### Crystals of three elements: elastic constant C44, maximum atomic spin moment, Poisson's ratio and elastic constant C11

The table lists the elastic constant C44, maximum atomic spin moment, Poisson's ratio and elastic constant C11 of 7 crystals of three elements, which we calculate with r2SCAN in the unnamed plane-wave code.

```
crystal    structure  C44 (GPa)  max. spin moment of an atom (μB)  Poisson's ratio  C11 (GPa)
TiNiO3           R-3      92.09                               1.6             0.30        353
Fe6Ge2B        P-62m     110.13                               2.6             0.30        279
Rb3Mo2Cl9   P6_3/mmc       5.30                               1.3             0.28         28
Ti2Co3Ir3       R-3m     127.78                               1.8             0.27        523
CoPtBr6          R-3      24.88                               2.5             0.26         55
Sc2GaCo       P4/mmm      79.34                               1.5             0.25        142
CoPtCl6          R-3      31.04                               2.6             0.25         66
```

Where the elastic constant C11 is higher, the elastic constant C44 is usually higher too. TiNiO3 and Fe6Ge2B run against this tendency: TiNiO3 has the higher elastic constant C11 of the two (353 GPa against 279 GPa), yet its elastic constant C44, 92.09 GPa, is lower than that of Fe6Ge2B, 110.13 GPa. Of all entries, Ti2Co3Ir3 has the highest elastic constant C11, at 523 GPa, and Rb3Mo2Cl9 has the lowest, at 28 GPa.